## Table of density and minimum optical phonon frequency for crystals that contain scandium

The density and minimum optical phonon frequency in this table belong to 9 crystals that contain scandium and result from calculations with SevenNet-l3i5+D3(BJ) in SevenNet.

| crystal | structure | density (g/cm³) | min. optical phonon at Γ (cm⁻¹) |
|---|---|---|---|
| LuYSc2O6 | R32 | 6.04 | -172.8 |
| LaScCdO4 | I4mm | 5.82 | -175.2 |
| ScInCu2O4 | P-3m1 | 5.48 | 42.4 |
| MgSc2SnO6 | Imm2 | 4.54 | -83.1 |
| Sc2CO5 | Imm2 | 3.26 | -260.3 |
| Sr2ScNbO6 | C2/c | 5.11 | -69.7 |
| LuScI2O2 | P4mm | 6.55 | 18.3 |
| Sc5GaN6 | P2/m | 4.76 | 85.1 |
| Sc5InN6 | P2/m | 5.11 | 129.2 |

Of all entries, LuScI2O2 shows the highest density (6.55 g/cm³) and Sc2CO5 the lowest (3.26 g/cm³). In this table the density does not follow the minimum optical phonon frequency in any clear way.

Read each negative entry in the table as an imaginary frequency. If you find one, the structure is not stable in the form we computed. Keep in mind that the calculations say nothing about whether each crystal can actually be made, and some exist only on paper.